Each row is one of 8 crystals that contain sulfur. The columns give the formation energy, minimum optical phonon frequency and maximum zone-centre phonon frequency without LO shift. These are calculated values, obtained with PBEsol in VASP.

```json
[
  {"crystal": "Be2InCuS4", "structure": "I-42m", "formation energy (eV/atom)": -0.7574, "min. optical phonon at Γ (cm⁻¹)": 106, "max. phonon at Γ, no LO shift (cm⁻¹)": 549.47},
  {"crystal": "LaPS4", "structure": "I-4", "formation energy (eV/atom)": -1.0568, "min. optical phonon at Γ (cm⁻¹)": 50, "max. phonon at Γ, no LO shift (cm⁻¹)": 544.01},
  {"crystal": "CuSiSbS", "structure": "R3m", "formation energy (eV/atom)": -0.1588, "min. optical phonon at Γ (cm⁻¹)": 56, "max. phonon at Γ, no LO shift (cm⁻¹)": 528.37},
  {"crystal": "BeSnS2", "structure": "P-4m2", "formation energy (eV/atom)": -0.4484, "min. optical phonon at Γ (cm⁻¹)": 95, "max. phonon at Γ, no LO shift (cm⁻¹)": 511.64},
  {"crystal": "CsS3Cl", "structure": "R3m", "formation energy (eV/atom)": -0.3982, "min. optical phonon at Γ (cm⁻¹)": -106, "max. phonon at Γ, no LO shift (cm⁻¹)": 511.61},
  {"crystal": "ZnCuS2", "structure": "P3m1", "formation energy (eV/atom)": -0.4732, "min. optical phonon at Γ (cm⁻¹)": 72, "max. phonon at Γ, no LO shift (cm⁻¹)": 327.81},
  {"crystal": "BaS", "structure": "NiAs type", "formation energy (eV/atom)": -2.0476, "min. optical phonon at Γ (cm⁻¹)": 51, "max. phonon at Γ, no LO shift (cm⁻¹)": 230.78},
  {"crystal": "Hg2SnS3", "structure": "P-3m1", "formation energy (eV/atom)": -0.2259, "min. optical phonon at Γ (cm⁻¹)": 36, "max. phonon at Γ, no LO shift (cm⁻¹)": 205.50}
]
```

The formation energy is highest for CuSiSbS and lowest for BaS. The values are −0.1588 eV/atom and −2.0476 eV/atom. Knowing the minimum optical phonon frequency of a crystal here does not help predict its formation energy. LaPS4 and BaS have nearly the same minimum optical phonon frequency (50 cm⁻¹ and 51 cm⁻¹). Their formation energy differs clearly: −1.0568 eV/atom against −2.0476 eV/atom. A negative phonon frequency in this table is an imaginary frequency. It shows that the structure, as given, is not stable.